Results for crystals of space group R-3c: volume per atom, lattice parameter c and density

Using UPET with PET-MAD-S 1.6+D3(BJ), I obtained the volume per atom, lattice parameter c and density of 18 crystals of space group R-3c, listed in the table below. The mean atomic mass follows from the formula alone and is not a result of the calculations.

```
crystal,volume per atom (Å³),c (Å),density (g/cm³),mean atomic mass (u)
LiNbO3,10.492,13.6423,4.68,29.6
AlH3,8.207,11.7525,1.52,7.5
Ga2O3,9.585,13.4100,6.49,37.5
CdCO3,11.389,16.2074,5.03,34.5
N,21.172,13.0506,1.10,14.0
LaGaO3,11.643,13.3041,7.32,51.3
In2O3,12.636,14.5161,7.30,55.5
MgCO3,9.180,14.8867,3.05,16.9
ZnCO3,9.258,14.8527,4.50,25.1
Y2O3,14.456,15.0020,5.19,45.2
GaF3,11.237,13.1476,4.68,31.7
CaCO3,12.164,16.9534,2.73,20.0
Ga2S3,17.890,16.5434,4.37,47.1
Al2O3,8.439,12.9523,4.01,20.4
In2S3,21.942,17.6157,4.93,65.2
YAlO3,10.021,12.6106,5.43,32.8
Rh2O3,10.536,13.7617,8.00,50.8
AlF3,10.500,12.5048,3.32,21.0
```

The density ranges from 1.10 g/cm³ for N to 8.00 g/cm³ for Rh2O3. Crystals with a higher density tend to have a higher mean atomic mass as well, although the trend is not without exceptions. For Ga2O3 and In2S3, the trend is reversed: Ga2O3 has the higher density of the two (6.49 g/cm³ and 4.93 g/cm³), but the mean atomic mass of Ga2O3 (37.5 u) is lower than that of In2S3 (65.2 u). Density is the mean atomic mass divided by the volume per atom. The volume per atom is 21.942 Å³ for In2S3 and 9.585 Å³ for Ga2O3, so In2S3 ends up less dense even though its atoms are heavier. Averaged over the 12 crystals that contain oxygen, the density is 5.31 g/cm³. For the remaining crystals, the mean is 3.32 g/cm³. The density increases monotonically along Al2O3 4.01 g/cm³, Ga2O3 6.49 g/cm³, In2O3 7.30 g/cm³, where only one element changes down a group.